The table below collects the calculated minimum direct gaps of 9 crystals of three elements, obtained with G0W0@PBE in VASP 6.6.1. The structures used here had been relaxed beforehand with LDA. Unlike the other columns, the mean atomic mass comes from the formula, not from the calculations.

| crystal | structure | mean atomic mass (u) | minimum direct gap (eV) |
|---|---|---|---|
| Zn2TeSe | P3m1 | 84.3 | 1.5 |
| Al3GaSb4 | P-4m2 | 79.7 | 1.5 |
| GaAgO2 | P6_3/mmc | 52.4 | 3.4 |
| ZrTi3O8 | P2/m | 30.2 | 3.5 |
| ScInN2 | R-3m | 46.9 | 3.6 |
| TaAlO4 | P-4m2 | 45.3 | 4.6 |
| LaAlO3 | cubic perovskite | 42.8 | 5.0 |
| NaLiO | P6_3/mmc | 15.3 | 5.8 |
| LaScO3 | R-3c | 46.4 | 6.2 |

The 6 crystals that contain oxygen have a mean minimum direct gap of 4.8 eV, the others one of 2.2 eV. Where the minimum direct gap is larger, the mean atomic mass is usually lower. Against this tendency, LaScO3 has a larger minimum direct gap than ZrTi3O8 (6.2 eV against 3.5 eV) but a higher mean atomic mass (46.4 u against 30.2 u).